**Calculated elastic constant C12, elastic constant C11, refractive index at 589 nm and maximum zone-centre phonon frequency without LO shift for crystals of four elements**

I calculated the elastic constant C12, elastic constant C11, refractive index at 589 nm and maximum zone-centre phonon frequency without LO shift for 6 crystals of four elements with PBEsol, using VASP, and put the results in the table below.

<table>
<tr><th>crystal</th><th>structure</th><th>C12 (GPa)</th><th>C11 (GPa)</th><th>refractive index at 589 nm</th><th>max. phonon at Γ, no LO shift (cm⁻¹)</th></tr>
<tr><td>CaMg2AsN</td><td>P4/mmm</td><td>58.59</td><td>168</td><td>3.778</td><td>515</td></tr>
<tr><td>CaMg2SbN</td><td>P4/mmm</td><td>61.98</td><td>138</td><td>3.985</td><td>407</td></tr>
<tr><td>CsMg4AsN2</td><td>P4/mmm</td><td>23.65</td><td>125</td><td>3.050</td><td>479</td></tr>
<tr><td>AlGaAg2Se4</td><td>I-4</td><td>54.38</td><td>80</td><td>3.517</td><td>342</td></tr>
<tr><td>Cu2HgGeTe4</td><td>I-42m</td><td>45.23</td><td>72</td><td>3.310</td><td>222</td></tr>
<tr><td>CuSeCN</td><td>P6_3mc</td><td>32.00</td><td>53</td><td>2.697</td><td>2181</td></tr>
</table>

Of all the crystals listed, CaMg2SbN has the highest refractive index at 589 nm and CuSeCN the lowest refractive index at 589 nm: 3.985 and 2.697, respectively. There is a general tendency for the refractive index at 589 nm to be higher where the elastic constant C12 is higher, with some exceptions. It doesn't hold for CuSeCN and CsMg4AsN2. With 32.00 GPa against 23.65 GPa, CuSeCN has the higher elastic constant C12 of the two, yet its refractive index at 589 nm (2.697) is lower than that of CsMg4AsN2 (3.050). Taking the 3 crystals that contain magnesium as one group, their mean refractive index at 589 nm is 3.604, while the other crystals average 3.175.